**Crystals that contain sulfur compared by formation energy and extinction coefficient at 193 nm**

The following table gives calculated formation energy and extinction coefficient at 193 nm for 9 crystals that contain sulfur. The calculations used HSE06 and were carried out in VASP 6.6.1.

```
crystal	structure	formation energy (eV/atom)	extinction coefficient at 193 nm
CuSiPS	R3m	-0.4180	2.1
Sc2CuAgS4	P222_1	-1.3031	1.3
ScInAg2S4	P2/m	-0.9334	1.7
Mg5HgSe2S4	P3m1	-1.2850	0.9
Ga2S3	Cc	-0.7723	1.5
AlGaTeSeS	Cc	-0.7887	2.1
Mg3ZnSe2S2	Cmm2	-1.3208	1.3
AlGa2Ag3S6	P31c	-0.5801	1.7
CuBSeS	I2_12_12_1	-0.3417	1.8
```

The table shows a positive tendency between extinction coefficient at 193 nm and formation energy. A higher extinction coefficient at 193 nm mostly comes with a higher formation energy. A counterexample: AlGaTeSeS (extinction coefficient at 193 nm 2.1, formation energy -0.7887 eV/atom) and AlGa2Ag3S6 (extinction coefficient at 193 nm 1.7, formation energy -0.5801 eV/atom). The extinction coefficient at 193 nm of AlGaTeSeS is higher, yet its formation energy is lower. Of the crystals listed, CuBSeS has the highest formation energy (-0.3417 eV/atom) and Mg3ZnSe2S2 has the lowest formation energy (-1.3208 eV/atom).